The table lists the effective electron mass, minimum direct gap, mean nearest-neighbour distance and density of 9 crystals that contain silicon, which I calculated with PBEsol in VASP.

| crystal | structure | electron mass (mₑ) | minimum direct gap (eV) | mean nearest-neighbour distance (Å) | density (g/cm³) |
|---|---|---|---|---|---|
| SiO2 | Imma | 0.62 | 5.49 | 1.612 | 1.771 |
| TiSi2O6 | C2/c | 7.50 | 3.50 | 1.652 | 3.146 |
| HfSi2GeO8 | C2 | 0.62 | 4.54 | 1.662 | 3.493 |
| YAlSi2O7 | C2 | 0.48 | 4.86 | 1.705 | 3.919 |
| ZnCdSi2O6 | C2/c | 0.38 | 2.63 | 1.730 | 4.839 |
| Mg2SiO4 | spinel | 0.39 | 4.93 | 1.785 | 3.547 |
| Si2SnPbO8 | Pm | 0.29 | 0.81 | 1.877 | 6.807 |
| ZrSiO4 | Pmmm | 0.62 | 1.44 | 1.897 | 4.812 |
| MgCuAgSiS4 | I-4 | 0.22 | 1.46 | 2.245 | 3.729 |

At the top of the range in mean nearest-neighbour distance is MgCuAgSiS4 with 2.245 Å, at the bottom SiO2 with 1.612 Å. As a tendency, the crystals whose minimum direct gap is larger have a smaller mean nearest-neighbour distance. An exception to this tendency: Mg2SiO4 has a minimum direct gap of 4.93 eV, above the 3.50 eV of TiSi2O6, but its mean nearest-neighbour distance (1.785 Å) is larger than that of TiSi2O6 (1.652 Å).